The table below listed the effective hole mass, band gap and effective electron mass of 6 crystals of three elements, all calculated with PW91 in FLEUR MaX-R8.1. All crystal structures had been relaxed beforehand with PBEsol.

```json
[
  {"crystal": "AlGa2Sb3 (I-4m2)", "hole mass (mₑ)": 0.064, "band gap (eV)": 0.344, "electron mass (mₑ)": 0.03},
  {"crystal": "Zn2TeSe (P3m1)", "hole mass (mₑ)": 0.218, "band gap (eV)": 0.535, "electron mass (mₑ)": 0.09},
  {"crystal": "AlGa2As3 (I-4m2)", "hole mass (mₑ)": 0.128, "band gap (eV)": 0.839, "electron mass (mₑ)": 0.06},
  {"crystal": "InBN2 (P-4m2)", "hole mass (mₑ)": 0.318, "band gap (eV)": 0.853, "electron mass (mₑ)": 0.17},
  {"crystal": "ScInN2 (P-4m2)", "hole mass (mₑ)": 1.118, "band gap (eV)": 1.318, "electron mass (mₑ)": 0.28},
  {"crystal": "NaYSe2 (R-3m)", "hole mass (mₑ)": 0.431, "band gap (eV)": 1.807, "electron mass (mₑ)": 0.50}
]
```

In this set, the band gap ranged from 0.344 eV for AlGa2Sb3 to 1.807 eV for NaYSe2. When the crystals were compared by band gap and by effective electron mass, a larger band gap was mostly matched by a larger effective electron mass. One exception was AlGa2As3. Its band gap of 0.839 eV was larger than the 0.535 eV of Zn2TeSe, but its effective electron mass of 0.06 mₑ was smaller than the 0.09 mₑ of Zn2TeSe.